## Point defects in crystals that contain zirconium: substitution energy, change in volume per atom and gap between filled and empty levels

The data cover 8 point defects in crystals that contain zirconium. For each one the table gives the substitution energy, change in volume per atom and gap between filled and empty levels. We calculated them with LDA, using VASP 6.6.1.

```
crystal    crystal structure                                                              defect  substitution energy (eV)  change in volume (%)  gap between filled and empty levels (eV)
ZrHfS4                 P-3m1                                          Al-doped, cell of 24 atoms                       3.0                 -2.46                                      0.00
BaZrO3      cubic perovskite                                          In-doped, cell of 35 atoms                       5.7                 -0.19                                      0.16
CaZrO3                  P3m1  Lu-doped, +2% biaxial strain in the (0001) plane, cell of 30 atoms                       2.3                  0.71                                      0.00
Zr3Si5C8                 P-4                                           P-doped, cell of 32 atoms                       1.2                 -0.68                                      0.00
Zr3HfO8                 Pmm2                                           N-doped, cell of 24 atoms                       5.8                  0.61                                      0.05
ZrSnS4                  Imma                                          Se-doped, cell of 24 atoms                       0.4                  0.61                                      0.20
ZrHfTi2O8               Cmm2                                          Cl-doped, cell of 24 atoms                       3.8                  4.55                                      0.00
ZrTiPb2O6               P4mm                                           V-doped, cell of 40 atoms                       2.3                 -0.53                                      0.15
```

In this table, the substitution energy says little about the gap between filled and empty levels. Of the crystals listed, 3 contain hafnium. On average their gap between filled and empty levels is 0.02 eV. The other crystals average 0.10 eV.

The defects listed have no charge. Their energies use the pure elements as the source and sink of atoms.